# Computed defect formation energy and gap between filled and empty levels for a set of point defects in crystals that contain sulfur

Here we look at 8 point defects in crystals that contain sulfur. Their defect formation energy and gap between filled and empty levels, as listed below, are results of calculations with r2SCAN, performed in GPAW.

| crystal | crystal structure | defect | defect formation energy (eV) | gap between filled and empty levels (eV) |
|---|---|---|---|---|
| Sn3Se2S4 | – | Se vacancy, sheet, cell of 26 atoms | 1.714 | 0.935 |
| ReSeS | F-43m | H interstitial, cell of 25 atoms | 1.263 | 0.000 |
| AlInS3 | R3c | H interstitial, cell of 31 atoms | 1.764 | 0.000 |
| AgGaS2 | I-42d | Ag vacancy, cell of 31 atoms | 1.141 | 0.000 |
| Na3AgS2 | Ibam | Ag-on-Na antisite (site 1 of 2), cell of 24 atoms | 1.969 | 2.283 |
| CuAgS | Cmcm | Cu vacancy, cell of 23 atoms | 0.241 | 0.000 |
| ZrSO | P4/nmm | O interstitial, cell of 25 atoms | −0.097 | 1.489 |
| MgSn2Se2S | P-3m1 | Sn-on-S antisite, cell of 24 atoms | 2.311 | 0.000 |

In this table, gap between filled and empty levels and defect formation energy show no clear relation to each other. Of the crystals in the table, the Sn-on-S antisite in MgSn2Se2S has the highest defect formation energy, 2.311 eV, and the O interstitial in ZrSO has the lowest, −0.097 eV. The defects considered here are neutral, and their energies refer to atoms exchanged with the pure elements.